## Point defects in crystals that contain tellurium: maximum atomic spin moment and gap between filled and empty levels

The maximum atomic spin moment and gap between filled and empty levels given here for 6 point defects in crystals that contain tellurium were obtained by calculation, using PBE0 as implemented in VASP 6.6.1. All crystal structures in this set come from an earlier relaxation with r2SCAN.

| crystal | crystal structure | defect | max. spin moment of an atom (μB) | gap between filled and empty levels (eV) |
|---|---|---|---|---|
| Mg5Te3Se2 | C2/m | Te vacancy (site 2 of 2), cell of 39 atoms | 0.000 | 1.0 |
| AlAgTe2 | I-42d | Ge-doped, cell of 40 atoms | 0.112 | 1.1 |
| Hg3Te2Se | I-4m2 | As-doped, cell of 30 atoms | 0.174 | 0.6 |
| Cd3TeSe2 | Cmc2_1 | Sb-doped, cell of 36 atoms | 0.239 | 1.0 |
| Ga2TeS2 | I4_1md | Pb-doped, cell of 30 atoms | 0.299 | 1.4 |
| MgTe | wurtzite | Mg vacancy, cell of 35 atoms | 0.300 | 0.9 |

Comparing the gap between filled and empty levels with the maximum atomic spin moment across the table, no clear pattern appears. Of all crystals in the table, Pb-doped Ga2TeS2 has the largest gap between filled and empty levels (1.4 eV) and As-doped Hg3Te2Se the smallest (0.6 eV).